### Crystals that contain fluorine: calculated density and mean nearest-neighbour distance

Calculations with MACE-MPA-0 in MACE 0.3.16 have given us the density and mean nearest-neighbour distance of 13 crystals that contain fluorine, which are set out in the table below. No calculation stands behind the mean atomic mass, which we obtained from the formula of each crystal.

```
crystal          structure  density (g/cm³)  mean atomic mass (u)  mean nearest-neighbour distance (Å)
NaMgF3                Pnma              2.9                  20.9                                2.076
CaMg3F8              Pm-3m              3.3                  22.1                                2.205
CaMgF4                Cmmm              2.8                  23.4                                2.072
MnAlF5                Immm              3.3                  25.3                                1.856
K2MnF4              I4/mmm              2.8                  29.9                                2.287
KNiF3     cubic perovskite              3.8                  31.0                                2.203
NiF2              P4_2/mnm              4.7                  32.2                                2.017
CoF2                rutile              4.3                  32.3                                2.081
CuF2              P4_2/mnm              4.8                  33.8                                2.035
Zn3CoF8               C2/m              4.6                  33.9                                2.062
KScCd2F8                Cm              3.4                  38.4                                2.123
CsMgF3    cubic perovskite              4.7                  42.8                                2.297
Cs2HgF4             I4/mmm              5.5                  77.5                                2.508
```

There is a general tendency for the mean atomic mass to be higher where the density is higher, even if not every crystal follows it. Against this trend, NiF2 combines a higher density than KScCd2F8 (4.7 g/cm³ versus 3.4 g/cm³) with a mean atomic mass that is lower (32.2 u versus 38.4 u). In spite of its heavier atoms, KScCd2F8 is less dense than NiF2, and this is explained by the larger volume per atom of KScCd2F8: 19.0 Å³, while that of NiF2 is 11.3 Å³. Because density equals mean atomic mass over volume per atom, this is sufficient to reverse the order set by the masses.